# Crystals of space group Pm and their lattice parameter b and volume per atom

This table holds the lattice parameter b and volume per atom of 9 crystals of space group Pm. The numbers come from LDA calculations run in SIESTA. The mean atomic mass does not come from the calculations. You can get it from the formula alone.

| crystal | b (Å) | volume per atom (Å³) | mean atomic mass (u) |
|---|---|---|---|
| HfTi2WSi4 | 3.673 | 14.6 | 71.3 |
| Ga4In4Se5S3 | 3.800 | 25.0 | 76.8 |
| ZrHfSe2S2 | 3.634 | 21.9 | 82.0 |
| W2Mo2Se7S | 3.252 | 19.3 | 95.4 |
| TaPtAs2Cl2 | 3.082 | 20.0 | 99.5 |
| Sn4Te2SeS | 4.245 | 27.6 | 105.1 |
| Re4Te2Se3S3 | 3.129 | 19.4 | 111.1 |
| W2Mo2Te6SeS | 3.427 | 23.1 | 119.7 |
| Pb4TeSeS2 | 4.293 | 28.4 | 137.4 |

Pb4TeSeS2 has the largest lattice parameter b in the table, with 4.293 Å. TaPtAs2Cl2 has the smallest lattice parameter b, with 3.082 Å. Compare the lattice parameter b and volume per atom columns. Mostly, where the lattice parameter b is larger, the volume per atom is larger too. Not all crystals follow it. HfTi2WSi4 has a larger lattice parameter b than TaPtAs2Cl2, 3.673 Å versus 3.082 Å. Its volume per atom, however, is smaller: 14.6 Å³ versus 20.0 Å³. For HfTi2WSi4 and ZrHfSe2S2, the lattice parameter b is close: 3.673 Å versus 3.634 Å. The volume per atom is not close: 14.6 Å³ versus 21.9 Å³.